This table gives calculated values of the minimum direct gap and electron affinity for 11 films with (110) faces that contain tellurium, obtained with LDA in VASP 6.6.1.

| crystal | crystal structure | film | minimum direct gap (eV) | electron affinity (eV) |
|---|---|---|---|---|
| BaCdTe2(110) | – | 10 Å, Cd at the surface | 0.4 | 5.5 |
| CaTe(110) | rock salt | 11.1 Å | 1.1 | 3.2 |
| ZnTe(110) | zinc blende | 10.6 Å | 1.7 | 3.6 |
| BaTe(110) | – | 10 Å, Ba at the surface | 1.7 | 2.8 |
| CsSc3Au2Te6(110) | C2/m | 8.0 Å | 0.8 | 4.4 |
| BaSrTe2(110) | – | 10 Å, Sr at the surface | 1.8 | 3.0 |
| AgInTe2(110) | I-42d | 6.7 Å | 0.9 | 4.7 |
| Sb4Te5Se(110) | C2/m | 7.1 Å | 0.5 | 4.5 |
| BaPbTe2(110) | – | 10 Å, Pb at the surface | 0.8 | 4.8 |
| InCuTe2(110) | I-42d | 6.5 Å | 0.6 | 4.8 |
| CdTe(110) | zinc blende | 13.6 Å | 1.2 | 4.2 |

Of the crystals listed, BaSrTe2(110) has the largest minimum direct gap, 1.8 eV, and BaCdTe2(110) has the smallest, 0.4 eV. As a rule, a larger minimum direct gap goes with a smaller electron affinity, though not in every case. The tendency does not hold for BaPbTe2(110) and Sb4Te5Se(110). The minimum direct gap of BaPbTe2(110), 0.8 eV, is larger than that of Sb4Te5Se(110), 0.5 eV, but its electron affinity, 4.8 eV, is larger than the 4.5 eV of Sb4Te5Se(110).